In the following table, 14 crystals that contain gallium are compared by their minimum direct gaps, as calculated with r2SCAN+rVV10 in VASP 6.6.1. The crystal structures were relaxed beforehand with LDA. As a quantity determined by the formula, the mean atomic mass is not among the calculated results.

```
crystal,minimum direct gap (eV),mean atomic mass (u)
GaIn3As4 (P-43m),0.38,89.2
GaAlSb2 (Cm),0.66,85.1
Ga3SbAsP (Imm2),0.78,72.8
GaIn3P4 (P-43m),1.41,67.3
Ga3AlAs4 (Cm),1.23,67.0
GaAlAs2 (R3m),1.43,61.6
AlGa4As3P2 (R3m),1.55,59.3
Ga2Cd3SnO8 (Cm),1.06,51.7
Y3AlGaIn3N8 (Cm),1.66,51.2
AlGa5AsP5 (Cm),1.22,50.4
AlGa3P4 (Cm),1.89,45.0
Al3GaAsP3 (R3m),2.22,39.8
Ga3AlN4 (Cm),3.02,36.5
Sc2AlGaO6 (R3),5.21,28.3
```

Among these crystals, Sc2AlGaO6 shows the largest minimum direct gap (5.21 eV), while GaIn3As4 shows the smallest (0.38 eV). In most cases, a crystal with a larger minimum direct gap than another has the lower mean atomic mass of the two. Against this tendency, the mean atomic mass of GaIn3P4 is higher than that of Ga2Cd3SnO8, 67.3 u as opposed to 51.7 u, even though GaIn3P4 has the larger minimum direct gap of the two (1.41 eV as opposed to 1.06 eV). Taken as a group, the 10 crystals that contain aluminium average 2.01 eV in minimum direct gap. The others average 0.91 eV.